# Calculated net spin moment per atom and formation energy of crystals that contain rhenium

For 8 crystals that contain rhenium, the net spin moment per atom and formation energy were computed with HSE06 using the unnamed code, and the results are given in the table. As a quantity determined by the formula, the mean atomic mass is not among the calculated results.

| crystal | structure | net moment per atom (μB) | formation energy (eV/atom) | mean atomic mass (u) |
|---|---|---|---|---|
| CaReF6 | R-3m | 0.375 | −2.853 | 42.53 |
| SrReTeO6 | P312 | 0.111 | −1.633 | 55.27 |
| RePbF6 | R-3m | 0.375 | −2.316 | 63.42 |
| Mn3Cd2Re3Ge4 | Cmmm | 0.929 | 0.218 | 103.23 |
| Mn2CdReGe2 | Cccm | 1.245 | 0.164 | 92.29 |
| SrReF6 | R-3m | 0.375 | −2.951 | 48.48 |
| BaReF6 | R-3m | 0.375 | −3.010 | 54.69 |
| MnCd2Re5Ge4 | Cmmm | 0.335 | 0.323 | 125.11 |

Of the crystals listed, MnCd2Re5Ge4 has the highest formation energy, at 0.323 eV/atom, and BaReF6 has the lowest, at −3.010 eV/atom. As a rule, though with some exceptions, the mean atomic mass is higher for crystals whose formation energy is higher. Against this tendency, the mean atomic mass of CaReF6 is lower than that of BaReF6, 42.53 u as opposed to 54.69 u, even though CaReF6 has the higher formation energy of the two (−2.853 eV/atom as opposed to −3.010 eV/atom).